Calculations with AM05 in Quantum ESPRESSO 7.5 give the band gaps of the 10 crystals that contain gold shown in the table. The geometries used here come from an earlier relaxation with r2SCAN. The mean atomic mass column is derived from the formula of each crystal, not calculated.

| crystal | structure | band gap (eV) | mean atomic mass (u) |
|---|---|---|---|
| SrAu5 | P6/mmm | 0.00 | 178.7 |
| MgGaAu2 | P6_3/mmc | 0.00 | 122.0 |
| GaAuTeSe | P4mm | 0.00 | 118.3 |
| AuSn | Cmcm | 0.00 | 157.8 |
| AuSn | NiAs type | 0.00 | 157.8 |
| ZnAu2SiS4 | I-42m | 0.35 | 77.0 |
| CuAuRe2O8 | I-4 | 0.65 | 63.4 |
| NaAuRe2O8 | I-4 | 1.24 | 60.0 |
| In2Au2SeS3 | C2 | 1.34 | 99.8 |
| Cs2AgAuO2 | C2/m | 1.59 | 100.4 |

For the 3 entries that contain oxygen, the band gap averages 1.16 eV. For all other entries it averages 0.24 eV. The mean atomic mass and the band gap tend to run in opposite directions: where the mean atomic mass is higher, the band gap is usually smaller. Compare Cs2AgAuO2 and CuAuRe2O8: the mean atomic mass is 100.4 u for Cs2AgAuO2 and 63.4 u for CuAuRe2O8, so Cs2AgAuO2 has the higher mean atomic mass. Its band gap, however, is larger: 1.59 eV against 0.65 eV.